# Values of ionisation energy, minimum direct gap and electron affinity in films that contain tin

Calculations with LDA in VASP 6.6.1 supplied the ionisation energy, minimum direct gap and electron affinity of the 11 films that contain tin shown in the table. The geometries used here come from an earlier relaxation with PBEsol.

\begin{tabular}{lrrrrr}
\hline
crystal & crystal structure & film & ionisation energy (eV) & minimum direct gap (eV) & electron affinity (eV) \\
\hline
Si2GeSn(11-20) & P3m1 & 4.0 Å, H-capped & 5.57 & 2.603 & 3.1 \\
GeSnTe2(010) & Cm & 8.6 Å & 4.69 & 0.543 & 4.3 \\
CdSnTeSe(11-20) & R3m & 4.3 Å & 5.26 & 1.814 & 3.9 \\
SnO2(100) & P4\_2/mnm & 11.9 Å & 8.35 & 1.436 & 6.9 \\
SnGeSiC(11-20) & P3m1 & 7.4 Å & 4.78 & 0.246 & 4.5 \\
GeSn(11-20) & P3m1 & 4.3 Å, H-capped & 5.06 & 1.711 & 3.7 \\
MgSnO3(11-20) & R-3 & 5.3 Å & 7.17 & 2.029 & 5.2 \\
SiGe2Sn(11-20) & R3m & 6.2 Å, H-capped & 4.81 & 1.362 & 3.6 \\
GeSn4Te5(11-20) & R-3m & 4.4 Å & 4.61 & 0.518 & 4.1 \\
Na4SnS4(001) & P-42\_1c & 13.9 Å & 6.09 & 1.947 & 4.1 \\
GeSnTeS(11-20) & R3m & 8.2 Å & 4.91 & 0.759 & 4.3 \\
\hline
\end{tabular}

Among the crystals listed, Si2GeSn(11-20) has the largest minimum direct gap, at 2.603 eV, and SnGeSiC(11-20) the smallest minimum direct gap, at 0.246 eV. The minimum direct gap and the ionisation energy tend to rise together in this table. Si2GeSn(11-20) has a larger minimum direct gap than SnO2(100) (2.603 eV against 1.436 eV), yet its ionisation energy is lower, at 5.57 eV against 8.35 eV. The mean minimum direct gap is 0.909 eV for the 4 crystals that contain tellurium and 1.619 eV for all other crystals in the table.